### Table of Young's modulus, Poisson's ratio and elastic constant C11 for crystals that contain tellurium

The table lists the Young's modulus, Poisson's ratio and elastic constant C11 of 17 crystals that contain tellurium, calculated with PBE+D3(BJ) in GPAW 26.7.0.

```
crystal             Young's modulus (GPa)  Poisson's ratio  C11 (GPa)
HgTe (zinc blende)                  34.03            0.358         49
LaAlTe3 (P3m1)                      35.84            0.295         53
GaIn3Te4 (P3m1)                     37.47            0.251         55
GaIn3Te2Se2 (P3m1)                  37.51            0.254         61
GaInTeSe (P-6m2)                    37.29            0.273         63
ZnTe (zinc blende)                  60.54            0.298         70
HfTe2 (P6_3mc)                      49.41            0.230         73
Li5GaTeN2 (P4/mmm)                  61.19            0.277         76
Ga4Te3S (P3m1)                      43.87            0.250         77
InSbTeSe2 (R3m)                     38.02            0.336         80
BiSbTeSe2 (R3m)                     61.86            0.243         84
Sb2TeSeS (R3m)                      65.33            0.238         95
SbAsTeSe2 (R3m)                     69.16            0.236         96
Ni2TeSe (P4mm)                      80.03            0.261        107
MoTeSe (P6_3mc)                     99.04            0.190        159
WMoTe2Se2 (P-6m2)                  101.49            0.184        168
Mo4Te3Se4S (P3m1)                   97.98            0.199        171
```

A higher elastic constant C11 mostly goes with a higher Young's modulus in this table. The tendency does not hold for InSbTeSe2 and ZnTe: InSbTeSe2 has the higher elastic constant C11, 80 GPa against 70 GPa, but a lower Young's modulus, 38.02 GPa against 60.54 GPa. The elastic constant C11 ranges from 49 GPa for HgTe to 171 GPa for Mo4Te3Se4S. For the 3 crystals that contain molybdenum, the elastic constant C11 averages 166 GPa. The other crystals average 74 GPa.